For 16 point defects in crystals that contain tellurium, the defect formation energy, maximum shift of a host atom and outward shift of the neighbours were calculated with PET-OMAD-S using UPET. The results are tabulated below.

```
crystal      crystal structure                                                    defect  defect formation energy (eV)  max. shift of a host atom (Å)  mean outward shift of neighbours (Å)
ZnTe                    P6_3mc                Te vacancy (site 1 of 3), cell of 35 atoms                           3.0                          1.087                                 −0.11
Cu2HgSiTe4               I-42m                       Si-on-Cu antisite, cell of 32 atoms                           2.1                          0.806                                  0.15
Ge2TeS                      Cm          Te-on-S antisite (site 1 of 2), cell of 32 atoms                           0.4                          0.233                                  0.20
Y8SbAs3Te4                R-3m                       Sb-on-As antisite, cell of 32 atoms                           0.9                          0.122                                  0.12
Mo5Te2Se8                    –  Te-on-Se antisite (site 4 of 8), sheet, cell of 30 atoms                           0.7                          0.056                                  0.00
CdPb5Te6                  C2/m               Te vacancy (next to 6 Pb), cell of 23 atoms                           1.8                          0.219                                 −0.07
Zn2HgTe2Se               I-4m2                              Zn vacancy, cell of 29 atoms                           2.0                          0.317                                 −0.16
AgInTe2                    R3m                       Ag-on-In antisite, cell of 28 atoms                           0.7                          0.112                                 −0.07
Cd7HgTe2Se6               Amm2         Te-on-Cd antisite (site 4 of 4), cell of 32 atoms                           2.6                          0.283                                  0.16
Sn2PbTe2Se                P3m1        Pb-on-Sn antisite (next to 6 Te), cell of 24 atoms                          −0.1                          0.051                                  0.05
MgZnCdHgTe4                I-4                              Cd vacancy, cell of 31 atoms                           2.2                          0.298                                 −0.29
AlAgTe2                   R-3m                       Ag-on-Al antisite, cell of 52 atoms                           0.8                          0.079                                  0.08
Zn6Te5Se                  P31m                Zn vacancy (site 3 of 3), cell of 35 atoms                           2.1                          0.214                                 −0.18
SnPbTeS                    R3m                              Sn vacancy, cell of 27 atoms                           1.0                          0.203                                  0.05
ZnCdHgTe3                 Imm2                              Cd vacancy, cell of 29 atoms                           2.0                          0.378                                 −0.33
Pb4TeSe3                 Pm-3m                              Te vacancy, cell of 31 atoms                           1.5                          0.176                                 −0.18
```

At the top of the range for maximum shift of a host atom stood the Te vacancy in ZnTe with 1.087 Å, and at the bottom stood the Pb-on-Sn antisite in Sn2PbTe2Se with 0.051 Å. In most cases, a crystal with a higher defect formation energy also showed a larger maximum shift of a host atom.

The Sb-on-As antisite in Y8SbAs3Te4 and the Te-on-S antisite in Ge2TeS were one exception. Although the Sb-on-As antisite in Y8SbAs3Te4 had the higher defect formation energy (0.9 eV, against 0.4 eV for the Te-on-S antisite in Ge2TeS), its maximum shift of a host atom of 0.122 Å was smaller than the 0.233 Å of the Te-on-S antisite in Ge2TeS. The comparison of the Te-on-Cd antisite in Cd7HgTe2Se6 with the Cd vacancy in ZnCdHgTe3 likewise gave an exception. With 2.6 eV, the Te-on-Cd antisite in Cd7HgTe2Se6 had the higher defect formation energy (2.0 eV for the Cd vacancy in ZnCdHgTe3), but its maximum shift of a host atom (0.283 Å) was smaller than that of the Cd vacancy in ZnCdHgTe3 (0.378 Å). Averaged over the 5 crystals that contain zinc, the maximum shift of a host atom was 0.459 Å, against 0.213 Å for the rest.

Energies of the neutral defects were referenced to the pure elements, with which atoms were exchanged.